Using SIESTA 5.4.2 with PW91, we calculated the volume per atom and lattice parameter c of 12 crystals of the WC type. The results are tabulated here.

| crystal | volume per atom (Å³) | c (Å) |
|---|---|---|
| VN | 8.7 | 2.655 |
| SiC | 9.4 | 2.598 |
| TiO | 9.8 | 2.832 |
| WN | 10.4 | 2.907 |
| CoCu | 11.4 | 4.264 |
| CuPt | 14.1 | 4.359 |
| MoP | 14.7 | 3.207 |
| WP | 14.8 | 3.222 |
| TiS | 15.1 | 3.235 |
| TaP | 16.0 | 3.336 |
| NbP | 16.2 | 3.343 |
| TiSe | 17.7 | 3.426 |

Where the volume per atom is larger, the lattice parameter c is usually larger too. Compared with CoCu, TiS has a larger volume per atom (15.1 Å³ versus 11.4 Å³) and yet a smaller lattice parameter c (3.235 Å versus 4.264 Å).

Crystals that contain phosphorus (4 in total) have a mean volume per atom of 15.4 Å³, against 12.1 Å³ for the others. Volumes per atom range from 8.7 Å³ for VN to 17.7 Å³ for TiSe.